### Results for point defects in crystals that contain iron: maximum atomic spin moment and density of states near the Fermi level

The table lists maximum atomic spin moment and density of states near the Fermi level for 15 point defects in crystals that contain iron, calculated with r2SCAN+rVV10 in the unnamed code. Before these calculations, all structures were relaxed with r2SCAN.

```
crystal       crystal structure                                              defect  max. spin moment of an atom (μB)  DOS within 0.4 eV of the Fermi level (states/eV per atom)
Fe2NiPt                    Cmmm                        Pt vacancy, cell of 31 atoms                               3.1                                                      0.651
Ba2FeBiO6                 Fm-3m                         O vacancy, cell of 29 atoms                               3.3                                                      0.098
BaFeO3                 P6_3/mmc                          Cl-doped, cell of 30 atoms                               3.8                                                      0.212
ThAl8Fe4                 I4/mmm  Fe-on-Al antisite (14-fold site), cell of 26 atoms                               2.9                                                      0.508
FeGe2                    I4/mcm                          Mn-doped, cell of 24 atoms                               2.5                                                      0.399
Ga5Fe3Co8                  R-3m          Fe vacancy (site 1 of 2), cell of 47 atoms                               3.0                                                      0.624
FeCo3                    P4/mmm                          Pt-doped, cell of 32 atoms                               2.9                                                      0.747
Fe6Ge2B                   P-62m                          Si-doped, cell of 27 atoms                               2.5                                                      0.440
Sr2Fe2Se2OF2             I4/mmm                   Fe interstitial, cell of 37 atoms                               3.4                                                      0.193
Fe7Pt                     Im-3m                    N interstitial, cell of 33 atoms                               3.0                                                      0.510
FeIr4                      I4/m                          Zn-doped, cell of 30 atoms                               3.2                                                      0.758
Fe6Si                      R-3m            far pair of Ru dopants, cell of 28 atoms                               2.8                                                      0.612
BaFe2As2                 I4/mmm                        Fe vacancy, cell of 24 atoms                               2.8                                                      0.614
AlFe3                     Fm-3m                          Cu-doped, cell of 32 atoms                               2.7                                                      0.743
FeNi                     P4/mmm                          Cu-doped, cell of 32 atoms                               3.0                                                      0.621
```

In this table, maximum atomic spin moment and density of states near the Fermi level show no clear relation to each other.